# Computed net spin moment per atom, band gap and effective electron mass of crystals of space group R-3m

Using VASP 6.6.1 with PBEsol, the net spin moment per atom, band gap and effective electron mass were calculated for 7 crystals of space group R-3m, and the table below presents them side by side.

```
crystal,net moment per atom (μB),band gap (eV),electron mass (mₑ)
CrCuS2,0.0,0.631,0.8
NiO,0.0,0.705,0.9
BaMnF6,0.4,2.255,4.3
Sr3Mn2O8,0.3,0.908,1.6
Ba3Mn2O8,0.3,0.968,1.6
MnS,0.0,0.350,0.7
CsMnCl3,1.0,1.033,1.4
```

- The two ends of the table in effective electron mass are BaMnF6, with 4.3 mₑ, and MnS, with 0.7 mₑ, the former having the largest effective electron mass and the latter the smallest effective electron mass.
- Crystals with a larger effective electron mass tend to have a larger band gap as well, although this is a tendency rather than a strict rule.
- Compare Sr3Mn2O8 with CsMnCl3: Sr3Mn2O8 has the larger effective electron mass, 1.6 mₑ against 1.4 mₑ, while its band gap of 0.908 eV is smaller than the 1.033 eV of CsMnCl3.